Each row is one of 13 boron vacancies in crystals that contain boron. The columns give maximum shift of a host atom, density of states near the Fermi level and outward shift of the neighbours. Every value was calculated with PBEsol, using GPAW.

| crystal | crystal structure | defect | max. shift of a host atom (Å) | DOS within 0.4 eV of the Fermi level (states/eV per atom) | mean outward shift of neighbours (Å) |
|---|---|---|---|---|---|
| CrB2 | P6/mmm | B vacancy, cell of 23 atoms | 0.058 | 0.61 | −0.058 |
| CrFeB4 | P-6m2 | B vacancy (site 1 of 2), cell of 23 atoms | 0.041 | 0.53 | 0.015 |
| TaMo2B6 | P6/mmm | B vacancy (site 2 of 2), cell of 35 atoms | 0.077 | 0.41 | −0.024 |
| WB | Cmcm | B vacancy, cell of 27 atoms | 0.036 | 0.38 | −0.034 |
| MnB2 | P6/mmm | B vacancy, cell of 23 atoms | 0.057 | 0.34 | −0.057 |
| WMoB4 | P-3m1 | B vacancy (site 3 of 4), cell of 47 atoms | 0.055 | 0.31 | 0.006 |
| MgHfB4 | Pmmm | B vacancy (site 1 of 2), cell of 23 atoms | 0.233 | 0.24 | 0.158 |
| RhB | NiAs type | B vacancy, cell of 31 atoms | 0.157 | 0.21 | −0.023 |
| Ga3BAs4 | P3m1 | B vacancy, cell of 31 atoms | 0.613 | 0.18 | 0.025 |
| MgAlB4 | Immm | B vacancy, cell of 23 atoms | 0.159 | 0.16 | 0.122 |
| LaPbB12 | P4/mmm | B vacancy (site 1 of 3), cell of 27 atoms | 0.234 | 0.16 | 0.030 |
| YB2C2 | P4/mbm | B vacancy, cell of 39 atoms | 0.212 | 0.15 | 0.088 |
| YB6 | Pm-3m | B vacancy, cell of 27 atoms | 0.105 | 0.15 | −0.081 |

Compare the B vacancy in CrB2 and the B vacancy in MnB2. Their maximum shifts of a host atom are 0.058 Å and 0.057 Å, nearly equal. Their densities of states near the Fermi level are 0.61 states/eV per atom and 0.34 states/eV per atom, clearly apart. The trend is negative. A larger maximum shift of a host atom usually comes with a lower density of states near the Fermi level.

The B vacancy in MgHfB4 goes against this trend. Its maximum shift of a host atom is larger than that of the B vacancy in YB6, 0.233 Å against 0.105 Å. Yet its density of states near the Fermi level is higher, 0.24 states/eV per atom against 0.15 states/eV per atom. The tendency also breaks for the B vacancy in CrB2 and the B vacancy in WB. The B vacancy in CrB2 leads in maximum shift of a host atom with 0.058 Å to 0.036 Å. Its density of states near the Fermi level of 0.61 states/eV per atom is nonetheless higher than the 0.38 states/eV per atom found for the B vacancy in WB.